Results for crystals with the hcp structure: Fermi velocity and density of states near the Fermi level

Calculations with LDA, carried out in FLEUR, provided the Fermi velocity and density of states near the Fermi level of the 10 crystals with the hcp structure given in the table. The crystal structures were relaxed beforehand with PBEsol.

| crystal | mean Fermi velocity (×10⁵ m/s) | DOS within 0.2 eV of the Fermi level (states/eV per atom) |
|---|---|---|
| Al | 15.22 | 0.411 |
| Os | 7.96 | 0.580 |
| W | 5.31 | 1.010 |
| Nb | 5.09 | 1.335 |
| Ta | 5.08 | 1.260 |
| Tc | 5.07 | 1.079 |
| Fe | 3.82 | 1.184 |
| Gd | 1.90 | 2.561 |
| Tb | 0.64 | 8.217 |
| Nd | 0.60 | 9.116 |

In general, a higher density of states near the Fermi level is accompanied by a lower Fermi velocity. An exception to this trend is Nb: its density of states near the Fermi level is higher than that of Tc (1.335 states/eV per atom vs 1.079 states/eV per atom), yet its Fermi velocity is higher (5.09 ×10⁵ m/s vs 5.07 ×10⁵ m/s). The highest density of states near the Fermi level in the table is found for Nd, at 9.116 states/eV per atom, and the lowest for Al, at 0.411 states/eV per atom.